The band gap and electron affinity of 10 films with (110) faces were computed at the PBE level with GPAW 26.7.0. The table below collects the results. These calculations started from structures that had already been relaxed with LDA.

| crystal | crystal structure | film | band gap (eV) | electron affinity (eV) |
|---|---|---|---|---|
| CsRb2Cl3(110) | – | 8 Å, Rb at the surface | 4.30 | 1.30 |
| CaF2(110) | fluorite | 20.7 Å | 5.73 | 0.92 |
| ZrSnS4(110) | Imma | 7.6 Å | 0.97 | 5.14 |
| SiO2(110) | C222_1 | 12.9 Å | 2.35 | 4.43 |
| CsCl(110) | CsCl type | 16.8 Å | 4.57 | 0.86 |
| GaPO4(110) | C222_1 | 14.5 Å | 4.32 | 3.94 |
| Sn(110) | diamond | 11.8 Å, H-capped | 0.47 | 3.97 |
| CdO(110) | zinc blende | 7.1 Å | 0.60 | 5.06 |
| MgO(110) | zinc blende | 8.0 Å | 2.92 | 2.50 |
| ScAlN2(110) | P4/mmm | 6.4 Å | 1.34 | 2.15 |

- At 5.73 eV, CaF2(110) showed the largest band gap of the table. Sn(110) showed the smallest band gap, at 0.47 eV.
- As a tendency, the band gap was smaller for crystals with a larger electron affinity.
- Against this tendency, the band gap of ZrSnS4(110) (0.97 eV) was larger than that of Sn(110) (0.47 eV), even though its electron affinity was larger (5.14 eV against 3.97 eV).
- The electron affinity of GaPO4(110) (3.94 eV) was close to that of Sn(110) (3.97 eV). Their band gap, however, was clearly different, at 4.32 eV and 0.47 eV.